The table below lists the formation energy, volume per atom and density of 13 crystals of space group Cm, all calculated with PBEsol in VASP 6.6.1.

\begin{tabular}{lrrr}
\hline
crystal & formation energy (eV/atom) & volume per atom (Å³) & density (g/cm³) \\
\hline
Na3AuH4O4 & -1.0594 & 10.2 & 4.528 \\
Mg5HgTeSe4S & -0.9918 & 27.1 & 4.080 \\
TaNb3As4 & -0.7115 & 17.1 & 9.191 \\
NbAsP & -0.6754 & 16.7 & 6.605 \\
ScGa4InN6 & -0.6678 & 12.4 & 5.813 \\
Cd4Te3Se & -0.4122 & 32.7 & 5.790 \\
Cd2Hg2SeS3 & -0.3884 & 26.0 & 6.389 \\
Sn5Te2Se2S & -0.3761 & 27.5 & 6.265 \\
B6AsP5 & -0.3594 & 11.9 & 3.432 \\
Al5Cu4Au & -0.2504 & 14.4 & 6.780 \\
Ga3BiSbP & -0.1096 & 26.3 & 6.005 \\
In4CuAg6Au & -0.0563 & 17.9 & 10.578 \\
TaSi5SnC5 & 0.1666 & 12.7 & 5.457 \\
\hline
\end{tabular}

Of all entries, TaSi5SnC5 has the highest formation energy at 0.1666 eV/atom, and Na3AuH4O4 has the lowest formation energy at -1.0594 eV/atom. No clear pattern connects density with formation energy across the table.